### Band gap, volume per atom and lattice parameter c of crystals of space group P-62m that contain phosphorus

For 7 crystals of space group P-62m that contain phosphorus I calculated band gap, volume per atom and lattice parameter c with LDA. The runs were done in GPAW 26.7.0, and the results are in the table. Unlike the other columns, mean atomic mass follows from the formula and was not calculated.

| crystal | band gap (eV) | volume per atom (Å³) | mean atomic mass (u) | c (Å) |
|---|---|---|---|---|
| MnNiP | 0.000 | 10.64 | 48 | 3.38 |
| BaLiP | 0.590 | 24.36 | 58 | 4.50 |
| BaNaP | 0.670 | 26.73 | 64 | 4.60 |
| SrLiP | 1.150 | 21.11 | 42 | 4.27 |
| CaLiP | 1.203 | 18.26 | 26 | 4.07 |
| NaSrP | 1.245 | 23.84 | 47 | 4.40 |
| NaCaP | 1.258 | 21.34 | 31 | 4.23 |

Band gap ranges from 0.000 eV for MnNiP to 1.258 eV for NaCaP. Mean atomic mass and band gap run against each other here: a higher mean atomic mass mostly comes with a smaller band gap.

Compare BaNaP with MnNiP: mean atomic mass 64 u against 48 u, so BaNaP has the higher mean atomic mass. Its band gap, 0.670 eV, is still larger than the 0.000 eV of MnNiP. The substitution series CaLiP 1.203 eV, SrLiP 1.150 eV, BaLiP 0.590 eV shows band gap falling with every step down the group.

LDA usually gives volumes slightly smaller than measured, and so densities slightly too high.